Computed values for sheets that contain chlorine: minimum direct gap and ionisation energy

Calculations with HSE06 in VASP 6.6.1 gave the minimum direct gap and ionisation energy of 15 sheets that contain chlorine. The table below shows the results. The geometries come from an earlier relaxation with PBE+D3(BJ).

| crystal | form | minimum direct gap (eV) | ionisation energy (eV) |
|---|---|---|---|
| Mg2BrCl3 | 2 layers | 6.76 | 8.741 |
| AlCl3 | 3 layers | 6.76 | 8.776 |
| MgZnCl4 | 2 layers | 6.13 | 8.889 |
| YScCl6 | single layer | 5.75 | 9.198 |
| MgCdCl4 | 2 layers | 5.57 | 8.848 |
| CdCl2 | parallel, Cl over Cl | 5.23 | 8.936 |
| InClO | 2 layers | 4.25 | 8.715 |
| LiBiCl4 | 2 layers | 4.04 | 8.159 |
| CuCl | 2 layers | 3.87 | 6.811 |
| Bi4BrCl3O4 | single layer | 3.66 | 8.116 |
| InAgCl4 | single layer | 3.51 | 7.626 |
| ZrNCl | 2 layers | 3.26 | 7.254 |
| Al2Cu2Bi2S3Cl8 | single layer | 2.33 | 6.970 |
| HfTiN2Cl2 | 2 layers | 2.19 | 6.989 |
| CuTe2Cl | 2 layers | 1.52 | 5.819 |

Mg2BrCl3 and InClO show how the minimum direct gap can differ at a similar ionisation energy. The ionisation energy is 8.741 eV and 8.715 eV. The minimum direct gap is 6.76 eV and 4.25 eV. Crystals with a higher ionisation energy mostly have a larger minimum direct gap as well.

The tendency does not hold for CdCl2 and Mg2BrCl3. The ionisation energy of CdCl2 is higher: 8.936 eV against 8.741 eV. But its minimum direct gap is smaller: 5.23 eV against 6.76 eV. Averaged over the 3 crystals that contain magnesium, the minimum direct gap is 6.15 eV. Averaged over the others, it is 3.86 eV.